## Results table: substitution energy, distance to the site's neighbours and change in volume per atom of boron-doped crystals

For 8 boron-doped crystals, the substitution energy, distance to the site's neighbours and change in volume per atom were calculated in SevenNet at the SevenNet-l3i5 level and are listed below.

```
crystal,crystal structure,defect,substitution energy (eV),mean distance to neighbours (Å),change in volume (%)
TiSiO4,C2,"B-doped, cell of 36 atoms",3.259,1.455,-4.0
Si3C,R3m,"B-doped, cell of 28 atoms",-0.666,1.650,-3.3
Si,diamond,"B-doped, cell of 32 atoms",0.172,2.053,-2.9
Si5Ge2,R3m,"B-doped, cell of 42 atoms",0.467,2.065,-2.3
Si4Ge3Sn,P3m1,"B-doped, cell of 32 atoms",0.931,2.098,-3.1
NbMoCN,P3m1,"B-doped, cell of 36 atoms",-0.583,2.246,0.0
Nb2CN,Amm2,"B-doped, cell of 24 atoms",-0.464,2.270,0.8
ZrHf2CN,R3m,"B-doped, cell of 35 atoms",2.075,2.349,1.2
```

At the top of the distance to the site's neighbours range sits B-doped ZrHf2CN with 2.349 Å. At the bottom is B-doped TiSiO4 with 1.455 Å. As a general tendency, a larger distance to the site's neighbours goes with a larger change in volume per atom in this table. One exception: B-doped Si4Ge3Sn has the larger distance to the site's neighbours (2.098 Å against 2.053 Å for B-doped Si), yet its change in volume per atom (-3.1 %) is smaller than that of B-doped Si (-2.9 %). Of the crystals in the table, 5 contain silicon. Their mean distance to the site's neighbours is 1.864 Å, compared with 2.288 Å for the remainder. Energies are for neutral defects, with the pure elements as the source and sink of atoms.